## Reading a table of crystals that contain sulfur: degree of spin polarisation near the Fermi level and net spin moment per atom

Consider the following 7 crystals that contain sulfur. Their degree of spin polarisation near the Fermi level and net spin moment per atom were calculated using the unnamed plane-wave code at the r2SCAN level, and the results are given in the table. Before these calculations were made, each structure was relaxed using rVV10.

```
crystal,structure,degree of spin polarisation (%),net moment per atom (μB)
MnFeSeS,Pmm2,10.5,0.982
CrPS3,C2/m,12.5,0.577
CrPtS4,P2/m,22.0,0.430
ReSnSe2S2,Cm,25.3,0.230
ReMoSe3S,P3m1,69.7,0.161
VSnS4,C2/m,75.4,0.167
HfVS4,C2/m,89.4,0.168
```

Crystals with a larger net spin moment per atom tend, on the whole, to have a lower degree of spin polarisation near the Fermi level. This does not hold for every pair. Although the net spin moment per atom of HfVS4 (0.168 μB) is larger than that of ReMoSe3S (0.161 μB), the degree of spin polarisation near the Fermi level of HfVS4 is higher: 89.4 % against 69.7 %. Of all the crystals listed, HfVS4 has the highest degree of spin polarisation near the Fermi level (89.4 %) and MnFeSeS the lowest (10.5 %).